Below are the calculated density and mean nearest-neighbour distance of 9 crystals of space group P2_13. The calculations used SevenNet-0 as implemented in SevenNet 0.13.0. The mean atomic mass depends only on the formula of a crystal and is therefore not part of the calculated results.

\begin{tabular}{lrrr}
\hline
crystal & mean atomic mass (u) & density (g/cm³) & mean nearest-neighbour distance (Å) \\
\hline
OsSi & 109.2 & 13.16 & 2.3860 \\
AlPt & 111.0 & 12.41 & 2.6193 \\
PtSi & 111.6 & 12.24 & 2.4969 \\
PtBiTe & 177.2 & 11.44 & 2.7867 \\
RhGe & 87.8 & 9.67 & 2.4438 \\
CoGe & 65.8 & 8.68 & 2.3580 \\
HfSO & 75.5 & 8.14 & 2.2464 \\
PdSi & 67.3 & 7.74 & 2.5915 \\
NiSi & 43.4 & 6.28 & 2.3480 \\
\hline
\end{tabular}

Of all the entries, PtBiTe reaches the largest mean nearest-neighbour distance and HfSO the smallest, with 2.7867 Å and 2.2464 Å respectively. Crystals with a higher mean atomic mass tend to have a larger mean nearest-neighbour distance as well, though not in every case. The comparison of OsSi with PdSi runs against the tendency: the mean atomic mass of OsSi is higher (109.2 u against 67.3 u), whereas its mean nearest-neighbour distance is smaller (2.3860 Å against 2.5915 Å). The comparison of HfSO with CoGe also runs against the tendency. The mean atomic mass of HfSO is higher (75.5 u versus 65.8 u), but its mean nearest-neighbour distance is smaller (2.2464 Å versus 2.3580 Å).